### Results for crystals that contain selenium: bulk modulus, mean nearest-neighbour distance and Young's modulus

This page gives calculated bulk modulus, mean nearest-neighbour distance and Young's modulus for 15 crystals that contain selenium. The calculations were done in MACE at the MACE-MPA-0 level.

```
crystal             bulk modulus (GPa)  mean nearest-neighbour distance (Å)  Young's modulus (GPa)
TaRuSe4 (P2_1/c)                135.09                                 2.52                 133.83
Mg5ZnSe6 (C2/m)                  62.89                                 2.73                  96.30
In4TeSeO4 (C2/m)                 71.84                                 2.32                  69.04
CdSe (rock salt)                 56.94                                 2.87                  68.32
Sn4Se3S5 (Cm)                    34.52                                 2.63                  53.53
Mg3ZnSe4 (P-6m2)                 47.96                                 2.58                  50.19
CdCu2SnSe3S (Cm)                 52.35                                 2.42                  49.22
InSe (rock salt)                 34.50                                 2.98                  42.03
Li2CeYSe4 (C2/m)                 28.87                                 2.80                  40.07
Mg3Te2Se (Imm2)                  40.44                                 2.67                  37.96
MnCd3Se4 (Pmm2)                  41.55                                 2.63                  35.24
NaBSe2 (Amm2)                    25.68                                 2.20                  28.29
CaMn4ZnSe8 (F-43m)               56.06                                 2.57                  28.00
SiSnSe4 (Fmm2)                   14.74                                 2.39                  22.19
Cs4TeSe5 (Cm)                    11.62                                 2.96                  14.41
```

InSe comes out with the largest mean nearest-neighbour distance, at 2.98 Å, while NaBSe2 has the smallest mean nearest-neighbour distance, at 2.20 Å. The mean nearest-neighbour distance and the bulk modulus show no obvious trend against each other in this set.